For 9 crystals of space group I4/mmm, we calculated the volume per atom, formation energy and maximum zone-centre phonon frequency without LO shift with PET-OMat-S, using UPET 0.3.1. The results are collected in the following table. No calculation is involved in the mean atomic mass. It is fixed by the formula.

| crystal | mean atomic mass (u) | volume per atom (Å³) | formation energy (eV/atom) | max. phonon at Γ, no LO shift (cm⁻¹) |
|---|---|---|---|---|
| ZrHf2Si2N5 | 57 | 10.89 | −0.915 | 599.7 |
| ZrCr2N3 | 40 | 10.28 | −0.846 | 593.4 |
| CeRu2Si2 | 80 | 17.14 | −0.863 | 382.1 |
| CeCo2Si2 | 63 | 15.18 | −0.764 | 370.2 |
| MnNi4 | 58 | 10.80 | −0.007 | 282.0 |
| TiAgGe | 76 | 17.12 | −0.252 | 264.2 |
| LuGa2Ni2 | 86 | 15.85 | −0.510 | 259.8 |
| Nb8Ru | 94 | 17.75 | −0.107 | 216.9 |
| NiAgSn | 95 | 17.25 | −0.014 | 205.0 |

The maximum zone-centre phonon frequency without LO shift and the mean atomic mass tend to move in opposite directions: where the maximum zone-centre phonon frequency without LO shift is higher, the mean atomic mass is usually lower. This does not hold for CeRu2Si2 and MnNi4. The maximum zone-centre phonon frequency without LO shift of CeRu2Si2 is higher (382.1 cm⁻¹ against 282.0 cm⁻¹), but its mean atomic mass of 80 u is higher than the 58 u of MnNi4. Looking at the maximum zone-centre phonon frequency without LO shift column, the values range from 205.0 cm⁻¹ for NiAgSn up to 599.7 cm⁻¹ for ZrHf2Si2N5.